Calculated band gap, electron affinity and ionisation energy of sheets that contain bismuth

Here we collect calculated values of the band gap, electron affinity and ionisation energy for 10 sheets that contain bismuth. Every value comes from HSE06 calculations run in VASP. We take the structures as relaxed with PBE+D3(BJ), a separate method from the one behind the tabulated values.

```
crystal,form,band gap (eV),electron affinity (eV),ionisation energy (eV)
Bi3SbTe6,2 layers,0.8,4.3,5.1
Bi2Te3,2 layers,0.9,4.3,5.2
Bi2Sb2Te3Se3,2 layers,0.6,4.6,5.2
Bi2Te2Se,3 layers,0.7,4.6,5.2
Bi4Te5Se,2 layers,0.8,4.5,5.3
Bi3SbTe3Se3,single layer,0.9,4.6,5.6
BiSb3Te2Se4,single layer,1.3,4.5,5.8
Bi2Se3,"turned 180°, Se over Bi",1.0,4.9,5.9
Bi4Te3Se3,single layer,1.4,4.5,6.0
LiBiCl4,2 layers,3.8,4.4,8.2
```

The ionisation energy and the band gap tend to rise together: a higher ionisation energy mostly goes with a larger band gap. Compare Bi2Sb2Te3Se3 with Bi3SbTe6. The ionisation energy is 5.2 eV for Bi2Sb2Te3Se3 and 5.1 eV for Bi3SbTe6, so Bi2Sb2Te3Se3 has the higher ionisation energy, but its band gap is smaller: 0.6 eV against 0.8 eV. A further exception is Bi4Te5Se, which has a higher ionisation energy than Bi2Te3 (5.3 eV compared with 5.2 eV) but a smaller band gap (0.8 eV compared with 0.9 eV). Of the crystals listed, LiBiCl4 has the highest ionisation energy (8.2 eV) and Bi3SbTe6 the lowest (5.1 eV).